The table lists the formation energy and maximum atomic spin moment of 10 crystals of three elements, calculated with PBEsol in GPAW 26.7.0. No calculation is needed for the mean atomic mass, which follows from the formula.

| crystal | mean atomic mass (u) | formation energy (eV/atom) | max. spin moment of an atom (μB) |
|---|---|---|---|
| VAlC2 (P3m1) | 25.49 | 0.19 | 0.239 |
| Ti2Co12P7 (P-6) | 48.56 | -0.81 | 0.688 |
| LaCoNi4 (Cmmm) | 72.10 | -0.20 | 1.367 |
| CoNi2Pt12 (I4/m) | 167.82 | -0.02 | 1.984 |
| Mn2FeNi3 (P4mm) | 56.97 | 0.03 | 2.014 |
| Li4VH4 (I4/m) | 9.19 | -0.18 | 2.224 |
| Ti4FeS8 (F-43m) | 38.75 | -1.25 | 2.628 |
| CrSeO4 (C2/c) | 32.49 | -0.88 | 3.318 |
| MnSnO3 (R32) | 44.33 | -1.49 | 4.294 |
| Mn3PtF8 (P-42m) | 42.66 | -1.67 | 4.396 |

Where the formation energy is higher, the maximum atomic spin moment is mostly smaller. The tendency does not hold for Mn2FeNi3 and Ti2Co12P7: the formation energy of Mn2FeNi3 is higher (0.03 eV/atom against -0.81 eV/atom), but its maximum atomic spin moment, 2.014 μB, is larger than that of Ti2Co12P7, 0.688 μB. In the table, the largest maximum atomic spin moment belongs to Mn3PtF8 (4.396 μB) and the smallest maximum atomic spin moment to VAlC2 (0.239 μB).